# Table of band gap and ionisation energy for films with (11-20) faces that contain silicon

The table lists 12 films with (11-20) faces that contain silicon together with their band gap and ionisation energy, calculated with LDA in VASP. Before these calculations, the structures were relaxed with PBE.

\begin{tabular}{lrrrr}
\hline
crystal & crystal structure & film & band gap (eV) & ionisation energy (eV) \\
\hline
Si(11-20) & R-3 & 16.5 Å, H-capped & 0.2 & 4.5 \\
SiPb(11-20) & wurtzite & 4.4 Å & 0.4 & 4.9 \\
HfSiC2(11-20) & R3m & 6.6 Å & 0.7 & 4.1 \\
SiGe2Sn(11-20) & R3m & 8.4 Å, H-capped & 0.8 & 4.7 \\
TiSi3C4(11-20) & P3m1 & 6.3 Å & 1.0 & 5.2 \\
Si2Ge(11-20) & P3m1 & 7.9 Å, H-capped & 1.2 & 4.8 \\
Si2Sn(11-20) & P-3m1 & 8.3 Å, H-capped & 1.2 & 4.8 \\
ZnSiN2(11-20) & P3m1 & 6.2 Å & 1.3 & 5.7 \\
SiGe(11-20) & P-3m1 & 7.9 Å, H-capped & 1.3 & 4.9 \\
Si2GeSn(11-20) & P3m1 & 6.2 Å, H-capped & 1.9 & 5.2 \\
Si3Sn(11-20) & R3m & 4.1 Å, H-capped & 1.9 & 5.2 \\
MgSiO3(11-20) & R3c & 9.8 Å & 3.3 & 6.9 \\
\hline
\end{tabular}

The ionisation energy and the band gap tend to rise together across the table. An exception is TiSi3C4(11-20) compared with SiGe(11-20). Although TiSi3C4(11-20) has the higher ionisation energy, 5.2 eV against 4.9 eV, its band gap of 1.0 eV is smaller than the 1.3 eV of SiGe(11-20).